Here we collect 9 crystals of space group R-3 and list their volume per atom, maximum atomic spin moment and formation energy. All values were calculated with PBE+U, using VASP 6.6.1.

```
crystal      volume per atom (Å³)  max. spin moment of an atom (μB)  formation energy (eV/atom)
Gd6AuPd7                    21.89                              6.94                       -0.84
BaMn4Ni3O12                 10.58                              3.91                       -1.71
Sr2Al6NiO12                 13.32                              1.79                       -2.86
V3HgO7                      13.61                              1.00                       -2.08
CaCrB2O6                    10.47                              2.17                       -2.77
Li6CrCuF12                  10.67                              2.90                       -2.89
Mn3TeO6                     12.63                              4.62                       -1.92
CrFeO3                      10.36                              4.26                       -2.03
Na6Cr7O14                   11.08                              2.95                       -2.24
```

As a rule, the crystals with a higher formation energy also have a larger maximum atomic spin moment, though the rule is not strict. V3HgO7 and Li6CrCuF12 run against this: V3HgO7 has the higher formation energy (-2.08 eV/atom against -2.89 eV/atom), yet its maximum atomic spin moment is smaller (1.00 μB against 2.90 μB). Of all the crystals listed, Gd6AuPd7 has the largest maximum atomic spin moment (6.94 μB) and V3HgO7 the smallest (1.00 μB).